Band gaps for a set of crystals that contain cadmium

For 8 crystals that contain cadmium, the band gaps were calculated with r2SCAN using VASP 6.6.1. The values are given below. All structures were relaxed with PBEsol before these calculations were carried out. The mean atomic mass in the table is not a result of the calculations but follows directly from the formula.

<table>
<tr><th>crystal</th><th>band gap (eV)</th><th>mean atomic mass (u)</th></tr>
<tr><td>Ga2CdTe4 (I-4)</td><td>1.456</td><td>109</td></tr>
<tr><td>CaLaCd2 (Heusler)</td><td>0.000</td><td>101</td></tr>
<tr><td>MgCd2SeS2 (P3m1)</td><td>2.014</td><td>65</td></tr>
<tr><td>MgZn2CdSeS3 (Cm)</td><td>2.311</td><td>55</td></tr>
<tr><td>GaInCdO4 (R3m)</td><td>1.184</td><td>52</td></tr>
<tr><td>ZrCdO3 (R3c)</td><td>3.212</td><td>50</td></tr>
<tr><td>BaSrCd2As4O14 (P1)</td><td>3.197</td><td>44</td></tr>
<tr><td>ZnAl4CdO8 (F-43m)</td><td>3.900</td><td>30</td></tr>
</table>

A higher mean atomic mass mostly goes together with a smaller band gap in this table. Exceptions exist, such as MgCd2SeS2 compared with GaInCdO4. The mean atomic mass of MgCd2SeS2 (65 u) is higher than that of GaInCdO4 (52 u), but its band gap (2.014 eV) is larger than 1.184 eV. The 4 crystals that contain oxygen have a mean band gap of 2.873 eV. For the remaining crystals it is 1.445 eV.